In this example we computed the minimum direct gap and effective electron mass of 7 crystals that contain cadmium. Every calculation used revPBE and was run in FLEUR MaX-R8.1. Before these calculations, the crystal structures had been relaxed with PBEsol.

```
crystal    structure  minimum direct gap (eV)  electron mass (mₑ)
MgCdSn2O6         R3                      2.0                 0.2
ZnCdSn2O6         R3                      1.5                 0.2
SrCdAsI         Pmm2                      1.4                 0.2
BeCdSeS         P3m1                      1.2                 0.2
Zn3CdTe4          Cm                      1.2                 0.1
CaCd2P2        P-3m1                      1.1                 0.1
ZnCdTe2         P3m1                      1.0                 0.1
```

When we sorted the crystals by effective electron mass, the minimum direct gap mostly rose along with it: where the effective electron mass was larger, the minimum direct gap was usually larger too. Of all the crystals, MgCdSn2O6 had the largest minimum direct gap (2.0 eV), while ZnCdTe2 had the smallest (1.0 eV).